Calculated outward shift of the neighbours and maximum shift of a host atom: point defects in crystals that contain copper

In MACE, we ran MACE-MPA-0 calculations on 7 point defects in crystals that contain copper. The table holds the resulting outward shift of the neighbours and maximum shift of a host atom.

```
crystal        crystal structure                                                       defect  mean outward shift of neighbours (Å)  max. shift of a host atom (Å)
Ba2Ca2Cu3HgO8             P4/mmm                   Cu vacancy (site 2 of 2), cell of 31 atoms                                   0.1                          0.106
InCuSe2                    I-42d                          Se-on-In antisite, cell of 32 atoms                                   0.1                          0.214
TiNbAl5Cu                 P4/mmm                          Nb-on-Ti antisite, cell of 32 atoms                                   0.0                          0.044
Al3CoCu2                  P4/mmm  Co-on-Al antisite (next to 6 Al and 8 Cu), cell of 24 atoms                                   0.0                          0.079
Zr3ZnCu2                   Fd-3m                          Cu-on-Zr antisite, cell of 24 atoms                                  -0.1                          0.112
Al3Cu2                     P-3m1                                 Cu vacancy, cell of 29 atoms                                  -0.1                          0.159
CoCu2SnS4                  I-42m                          Co-on-Cu antisite, cell of 32 atoms                                  -0.1                          0.067
```

For these crystals, knowing the outward shift of the neighbours tells you little about the maximum shift of a host atom. The maximum shift of a host atom ranges from 0.044 Å for the Nb-on-Ti antisite in TiNbAl5Cu to 0.214 Å for the Se-on-In antisite in InCuSe2.